### Longitudinal speed of sound, elastic constant C13 and elastic constant C11 of elemental crystals

GFN1-xTB calculations in tblite supplied the longitudinal speed of sound, elastic constant C13 and elastic constant C11 of the 6 elemental crystals in the following table.

| crystal | structure | longitudinal speed of sound (km/s) | C13 (GPa) | C11 (GPa) |
|---|---|---|---|---|
| C | I4/mmm | 17.7 | 168.88 | 1034.58 |
| Ti | hcp | 7.2 | 106.13 | 242.29 |
| Ru | hcp | 5.9 | 105.07 | 412.15 |
| Ge | I4_1/amd | 4.8 | 53.57 | 116.49 |
| Rh | hcp | 4.5 | 163.35 | 297.05 |
| Ge | P4_32_12 | 4.5 | 32.46 | 134.02 |

On the whole, the elastic constant C11 is higher where the elastic constant C13 is higher. Ti and Ru do not fit the pattern. With 106.13 GPa, Ti has a higher elastic constant C13 than Ru with 105.07 GPa, yet the elastic constant C11 of Ti (242.29 GPa) is lower than that of Ru (412.15 GPa). The elastic constant C11 ranges from 116.49 GPa for Ge (I4_1/amd) to 1034.58 GPa for C.